We report the elastic constant C44 and elastic constant C13 of 10 crystals of space group P3m1. All values were computed with MACE-MPA-0 in MACE 0.3.16.

| crystal | C44 (GPa) | C13 (GPa) |
|---|---|---|
| Zn2HgSeS2 | 17.2 | 38.01 |
| ScCuTe2 | 20.6 | 38.80 |
| CoPb2TeSe2 | 19.2 | 41.61 |
| Si5Ge5Pb2 | 22.3 | 41.76 |
| LaGdO3 | 52.4 | 78.95 |
| GaB3As4 | 41.0 | 86.03 |
| Hg2SiGeN4 | 34.3 | 106.32 |
| B2PN | 87.2 | 120.46 |
| ZrTaCN | 123.1 | 147.50 |
| Zr2Nb4C3N3 | 133.7 | 192.88 |

The elastic constant C44 spans from 17.2 GPa for Zn2HgSeS2 to 133.7 GPa for Zr2Nb4C3N3. In most cases, the crystals with a higher elastic constant C44 also have a higher elastic constant C13. An exception appears for LaGdO3 and Hg2SiGeN4. Their elastic constants C44 are 52.4 GPa and 34.3 GPa, so the elastic constant C44 of LaGdO3 is higher. Their elastic constants C13 are 78.95 GPa and 106.32 GPa, so the elastic constant C13 of LaGdO3 is lower. We separate the 4 crystals that contain nitrogen from the rest. Their mean elastic constant C44 is 94.6 GPa, against 28.8 GPa for the others. Such calculations leave open whether each of these crystals can be made. Some are so far known only on paper.